### Table of formation energy, mean nearest-neighbour distance and density for crystals that contain tantalum

We consider 13 crystals that contain tantalum. For each of them, formation energy, mean nearest-neighbour distance and density were calculated with PBEsol, using the unnamed code.

| crystal | structure | formation energy (eV/atom) | mean nearest-neighbour distance (Å) | density (g/cm³) |
|---|---|---|---|---|
| TaAlW | P-6m2 | 0.218 | 2.67 | 13.13 |
| TaNbPd2 | Pccm | -0.333 | 2.68 | 12.52 |
| TaCo4Ni3Si4 | Pm | -0.486 | 2.32 | 8.69 |
| ZrTa2C3 | P-3m1 | -0.802 | 2.24 | 11.81 |
| Hf2Ta3NbC6 | Pm | -0.812 | 2.23 | 12.99 |
| TaWN2 | P-6 | -0.814 | 2.05 | 14.80 |
| HfTaC2 | P4/mmm | -0.864 | 2.25 | 13.84 |
| HfTa2Nb2N5 | I4/mmm | -1.273 | 2.17 | 12.34 |
| TaNbN2 | Pbcm | -1.289 | 2.18 | 12.00 |
| TaNb2N3 | P-62m | -1.336 | 2.21 | 10.62 |
| SrTaNO2 | Pmm2 | -2.437 | 2.12 | 8.00 |
| TaVO4 | Cmc2_1 | -2.461 | 1.93 | 7.14 |
| TaNbO5 | P2_1/m | -2.787 | 1.88 | 6.07 |

The mean nearest-neighbour distance ranges from 1.88 Å for TaNbO5 to 2.68 Å for TaNbPd2. So TaNbPd2 has the largest value, and TaNbO5 has the smallest. Next we compare the mean nearest-neighbour distance with the formation energy. Crystals with a larger mean nearest-neighbour distance mostly have a higher formation energy as well. An exception to the trend: TaNb2N3 has a larger mean nearest-neighbour distance than TaWN2 (2.21 Å against 2.05 Å), but a lower formation energy (-1.336 eV/atom against -0.814 eV/atom).